Calculated values of work function, surface energy and density of states near the Fermi level for films that contain calcium

For 10 films that contain calcium, the table gives the work function, surface energy and density of states near the Fermi level as we calculate them with PBEsol, using SIESTA.

| crystal | crystal structure | film | work function (eV) | surface energy (J/m²) | DOS within 0.2 eV of the Fermi level (states/eV per atom) |
|---|---|---|---|---|---|
| Ca2Cu(010) | Pnma | 6.2 Å | 2.19 | 0.893 | 0.599 |
| Ca2MgZnPd(100) | Imm2 | 8.7 Å | 2.51 | 1.024 | 0.618 |
| CaSi2(11-20) | R-3m | 7.7 Å | 3.35 | 1.051 | 0.292 |
| CaCoNiP2(100) | I-4m2 | 5.7 Å | 3.64 | 1.655 | 0.712 |
| CaIn(100) | I4/mmm | 3.6 Å | 3.69 | 1.066 | 1.172 |
| CaNi2Si2(100) | I4/mmm | 3.9 Å | 3.73 | 1.683 | 0.766 |
| CaCo2Si2(100) | I4/mmm | 5.8 Å | 3.81 | 2.144 | 0.815 |
| CaGe2(10-10) | P6_3mc | 6.9 Å | 4.26 | 0.973 | 0.373 |
| CaCo2As2(101) | I4/mmm | 7.4 Å | 4.41 | 1.310 | 0.617 |
| CaCoAgAs2(100) | I-4m2 | 4.1 Å | 4.52 | 0.793 | 0.618 |

Ca2Cu(010) gives the smallest work function we find in this table, 2.19 eV, while CaCoAgAs2(100) gives the largest work function, 4.52 eV. No clear tendency connects density of states near the Fermi level and work function in the table. With almost equal density of states near the Fermi level, 0.618 states/eV per atom for Ca2MgZnPd(100) and 0.617 states/eV per atom for CaCo2As2(101), the two crystals still differ clearly in work function (2.51 eV and 4.41 eV). Among the crystals that contain cobalt, 4 in all, the mean work function is 4.09 eV. For the rest it is 3.29 eV.